For 16 manganese-doped crystals, change in volume per atom, substitution energy and distance to the site's neighbours were calculated with r2SCAN, using the unnamed code. The results are tabulated below.

| crystal | crystal structure | defect | change in volume (%) | substitution energy (eV) | mean distance to neighbours (Å) |
|---|---|---|---|---|---|
| Ti | P6/mmm | Mn-doped, cell of 36 atoms | -0.7 | 0.568 | 2.7992 |
| MgSe | zinc blende | Mn-doped, cell of 54 atoms | -0.1 | 1.069 | 2.5532 |
| SiGe4 | I-4m2 | Mn-doped, cell of 30 atoms | 0.8 | 1.385 | 2.4687 |
| Ti3Ga | P6_3/mmc | Mn-doped, cell of 24 atoms | -0.5 | 0.329 | 2.8245 |
| Ru | hcp | Mn-doped, cell of 36 atoms | -0.6 | 0.527 | 2.6449 |
| NbCr2 | cubic Laves | Mn-doped, cell of 24 atoms | -0.4 | 0.033 | 2.4345 |
| SrYCuSe3 | Cmcm | Mn-doped, cell of 36 atoms | 0.6 | 0.408 | 2.5064 |
| Au5Sn | R32 | Mn-doped, cell of 24 atoms | -0.3 | -0.585 | 2.9219 |
| CdSiP2 | I-42d | Mn-doped, cell of 40 atoms | -0.7 | -0.327 | 2.4717 |
| ZrTiH2 | Pmmm | Mn-doped, cell of 32 atoms | 0.2 | 0.654 | 1.8886 |
| Al2Pt | antifluorite | Mn-doped, cell of 24 atoms | 0.3 | 3.552 | 2.5701 |
| Al4Ni3Rh | P4/mmm | Mn-doped, cell of 32 atoms | 0.0 | 1.201 | 2.4612 |
| Mo3Te4 | R-3 | Mn-doped, cell of 28 atoms | -1.6 | 0.635 | 2.6634 |
| Pt2Si | I4/mmm | Mn-doped, cell of 24 atoms | -1.7 | 1.262 | 2.6381 |
| TiAlCu2 | Heusler | Mn-doped, cell of 32 atoms | -0.2 | 0.625 | 2.5768 |
| ZnS | zinc blende | Mn-doped, cell of 32 atoms | 0.7 | -0.196 | 2.3969 |

Substitution energy is highest for Mn-doped Al2Pt, at 3.552 eV, and lowest for Mn-doped Au5Sn, at -0.585 eV. Within these crystals, substitution energy says little about change in volume per atom. Averaged over the 3 crystals that contain aluminium, substitution energy is 1.793 eV. Over the remaining crystals it is 0.443 eV. The defect energies are for neutral defects, with atoms exchanged with the pure elements.